## Computed density and volume per atom of crystals that contain aluminium

We calculate the density and volume per atom of 13 crystals that contain aluminium with PBE, using VASP, and collect the results in the table below. We compute the mean atomic mass from the formula rather than from the simulations.

| crystal | structure | density (g/cm³) | volume per atom (Å³) | mean atomic mass (u) |
|---|---|---|---|---|
| Al3Ag4 | Cmmm | 6.64 | 18.3 | 73.20 |
| TaAl5B | P-3m1 | 5.00 | 15.5 | 46.67 |
| Al2Cu | I4/mcm | 4.35 | 14.9 | 39.17 |
| Al2Fe | cubic Laves | 4.13 | 14.7 | 36.60 |
| Al5Ni3Pt2 | P4/mmm | 8.84 | 13.2 | 70.11 |
| AlN | I-43m | 2.59 | 13.1 | 20.49 |
| AlNi | R-3m | 5.64 | 12.6 | 42.84 |
| Ta2AlN3 | P-6 | 10.84 | 11.0 | 71.82 |
| Al2C3 | P4/mbm | 2.76 | 10.8 | 18.00 |
| ZrAl3N4 | Pm-3m | 4.78 | 9.9 | 28.52 |
| Li2AlO2 | I4/mmm | 2.47 | 9.8 | 14.57 |
| Al2GaN3 | I4/mmm | 5.17 | 8.9 | 27.62 |
| Al2B3N5 | I4/mmm | 3.78 | 6.9 | 15.64 |

The volume per atom and the mean atomic mass tend to move together: where the volume per atom is larger, the mean atomic mass is usually higher too. A case that does not fit is the comparison of Al2Cu (volume per atom 14.9 Å³, mean atomic mass 39.17 u) with Ta2AlN3 (volume per atom 11.0 Å³, mean atomic mass 71.82 u), where the larger volume per atom is accompanied by a lower mean atomic mass. Close values of the volume per atom (13.2 Å³ for Al5Ni3Pt2, 13.1 Å³ for AlN) do not bring close values of the mean atomic mass, which are 70.11 u and 20.49 u.